### On the electron affinity, minimum direct gap and ionisation energy of films with (11-20) faces

Calculated values of the electron affinity, minimum direct gap and ionisation energy are given below for 14 films with (11-20) faces. They were obtained with PBE, using SIESTA. The structures used here had previously been relaxed with PBEsol.

| crystal | crystal structure | film | electron affinity (eV) | minimum direct gap (eV) | ionisation energy (eV) |
|---|---|---|---|---|---|
| AlGaAsN(11-20) | P3m1 | 7.1 Å | 4.3 | 0.6 | 4.854 |
| SiGeSn(11-20) | P3m1 | 8.3 Å, H-capped | 3.4 | 1.3 | 4.512 |
| AlH3(11-20) | R-3c | 8.8 Å | 4.3 | 2.6 | 6.465 |
| ScAlN2(11-20) | P3m1 | 5.0 Å | 2.3 | 1.9 | 4.099 |
| YZnPO(11-20) | R-3m | 5.8 Å | 2.8 | 1.3 | 4.037 |
| Ge(11-20) | R-3 | 7.4 Å, H-capped | 3.4 | 1.3 | 4.550 |
| SiGe(11-20) | R-3m | 5.9 Å, H-capped | 3.1 | 1.6 | 4.699 |
| ZnSiN2(11-20) | R3m | 7.7 Å | 4.2 | 1.3 | 5.455 |
| YAlInN3(11-20) | P3m1 | 9.7 Å | 3.0 | 0.5 | 3.521 |
| Ca4Sb2Se(11-20) | P-6m2 | 5.0 Å | 1.5 | 1.1 | 2.590 |
| HgCdSe2(11-20) | P3m1 | 6.5 Å | 3.9 | 1.7 | 5.538 |
| CuAgI2(11-20) | P3m1 | 8.6 Å | 3.0 | 2.0 | 5.011 |
| AlAuO2(11-20) | R-3m | 4.3 Å | 3.8 | 0.9 | 4.710 |
| Si2Ge3Sn(11-20) | P3m1 | 8.1 Å, H-capped | 3.2 | 1.3 | 4.469 |

As a rule, though not without exceptions, the crystals with the larger electron affinities are also those with the higher ionisation energies. Comparison of SiGeSn(11-20) with CuAgI2(11-20) shows a departure from this pattern. The electron affinity of SiGeSn(11-20) is larger (3.4 eV compared with 3.0 eV), whereas its ionisation energy is lower (4.512 eV compared with 5.011 eV).